### The lattice parameter c and volume per atom of crystals with the rutile structure

We calculated the lattice parameter c and volume per atom of 8 crystals with the rutile structure with SCAN+rVV10 in VASP 6.6.1, and the results are listed below.

```
crystal  c (Å)  volume per atom (Å³)
CS2       5.79                 25.89
Se2C      5.78                 30.08
WO2       2.67                 10.96
IrO2      3.16                 10.56
TiO2      2.96                 10.36
RuO2      3.11                 10.33
Te2C      5.98                 35.52
PbO2      3.41                 14.01
```

A larger lattice parameter c mostly goes with a larger volume per atom here, although the trend is not strict. Not all crystals follow this pattern. The lattice parameter c is larger for RuO2 (3.11 Å) than for WO2 (2.67 Å), whereas the volume per atom of RuO2 (10.33 Å³) is smaller than that of WO2 (10.96 Å³).